**Crystals of space group P4mm that contain ruthenium compared by volume per atom, density of states near the Fermi level, Fermi velocity and lattice parameter c**

We calculated the volume per atom, density of states near the Fermi level, Fermi velocity and lattice parameter c of 6 crystals of space group P4mm that contain ruthenium with r2SCAN+D3(BJ), running the calculations in the unnamed code. The table gathers the results.

| crystal | volume per atom (Å³) | DOS within 0.2 eV of the Fermi level (states/eV per atom) | mean Fermi velocity (×10⁵ m/s) | c (Å) |
|---|---|---|---|---|
| NbCuRhRu | 14.015 | 0.384 | 4.51 | 5.6584 |
| Ta2CuRu | 15.119 | 0.421 | 4.27 | 5.9280 |
| NbAlRhRu | 14.348 | 0.592 | 4.38 | 6.4151 |
| NbGaRhRu | 14.460 | 0.627 | 4.09 | 6.4047 |
| Ti2CuRu | 14.103 | 0.863 | 2.87 | 5.7168 |
| CuRuMo2 | 14.001 | 0.930 | 2.74 | 5.5901 |

Scanning the lattice parameter c column, you will find the largest value for NbAlRhRu, at 6.4151 Å, and the smallest for CuRuMo2, at 5.5901 Å. There is a tendency here, though not a strict law. A larger lattice parameter c generally goes with a larger volume per atom.

NbAlRhRu and Ta2CuRu run against this tendency. NbAlRhRu has the larger lattice parameter c of the two (6.4151 Å and 5.9280 Å), while its volume per atom is smaller (14.348 Å³ and 15.119 Å³). Group the crystals by whether they contain niobium. The 3 that do have a mean lattice parameter c of 6.1594 Å, the others one of 5.7450 Å.

It is worth remembering that not all of these crystals may be possible to make. Calculations like these cannot tell us that, and some exist only on paper.